**Computed electron–phonon coupling constant, elastic constant C13 and elastic constant C33 for crystals that contain carbon**

For 10 crystals that contain carbon I calculated electron–phonon coupling constant, elastic constant C13 and elastic constant C33 with PBEsol. The runs were done in the unnamed plane-wave code, and the results are in the table.

| crystal | structure | electron–phonon coupling λ | C13 (GPa) | C33 (GPa) |
|---|---|---|---|---|
| Nb4Si2CN | P-3m1 | 0.571 | 190.8 | 324.6 |
| VMo2SiC4 | P3m1 | 0.746 | 165.3 | 211.3 |
| Nb6CN2 | P-31m | 0.316 | 189.7 | 440.4 |
| V2W3C5 | P-6m2 | 0.551 | 171.8 | 866.7 |
| Hf2TiCN2 | P-3m1 | 0.674 | 159.3 | 487.6 |
| Zr2HfCN2 | P-3m1 | 0.571 | 157.8 | 445.7 |
| Ti2Mo2CN | I-4m2 | 0.759 | 132.4 | 233.3 |
| TaWCN | P-6m2 | 0.173 | 170.8 | 843.9 |
| ZrHf2C2N | P-3m1 | 0.283 | 131.2 | 488.4 |
| ZrHf2C2N | P3m1 | 0.294 | 133.7 | 490.8 |

- Sorting by elastic constant C33 roughly reverses the order by electron–phonon coupling constant, with a higher elastic constant C33 usually meaning a smaller electron–phonon coupling constant.
- The tendency breaks for V2W3C5 and ZrHf2C2N (P-3m1). Although the elastic constant C33 of V2W3C5 (866.7 GPa) is higher than that of ZrHf2C2N (P-3m1) (488.4 GPa), the electron–phonon coupling constant of V2W3C5 (0.551) is larger than that of ZrHf2C2N (P-3m1) (0.283).
- Another case of this kind concerns Hf2TiCN2 and Nb6CN2. Of the two, Hf2TiCN2 has the higher elastic constant C33, 487.6 GPa as opposed to 440.4 GPa, whereas its electron–phonon coupling constant is larger: 0.674 against 0.316 for Nb6CN2.
- Electron–phonon coupling constant ranges from 0.173 for TaWCN to 0.759 for Ti2Mo2CN.